## Maximum atomic spin moment and gap between filled and empty levels of point defects in crystals that contain hafnium

Here 10 point defects in crystals that contain hafnium appear with their maximum atomic spin moment and gap between filled and empty levels, each computed with LAK using VASP. The structures come from a prior relaxation with PBEsol.

| crystal | crystal structure | defect | max. spin moment of an atom (μB) | gap between filled and empty levels (eV) |
|---|---|---|---|---|
| Hf3N4 | Fd-3m | Al-doped, cell of 28 atoms | 0.1 | 0.000 |
| Hf2SiSnO8 | I-4m2 | Y-doped, cell of 24 atoms | 0.1 | 0.000 |
| ZrHfGe2O8 | I-4m2 | Sb-doped, cell of 36 atoms | 0.2 | 0.378 |
| HfTi3O8 | Cmmm | 12.5% N | 0.6 | 1.055 |
| ZrHfTiGeO8 | Pm | 6.25% N | 0.6 | 1.520 |
| HfSiGe2O8 | Cmmm | 12.5% N | 0.6 | 1.109 |
| HfO2 | P4_2/mnm | Hf vacancy, cell of 23 atoms | 0.7 | 0.000 |
| ZrHfO4 | I-4m2 | 25% F | 0.7 | 0.000 |
| Zr3HfO8 | I-42m | Nb-doped, cell of 24 atoms | 0.9 | 0.493 |
| ZrHf3O8 | Amm2 | V-doped, cell of 24 atoms | 1.0 | 0.677 |

Sorting by the maximum atomic spin moment leaves the gap between filled and empty levels without any clear pattern.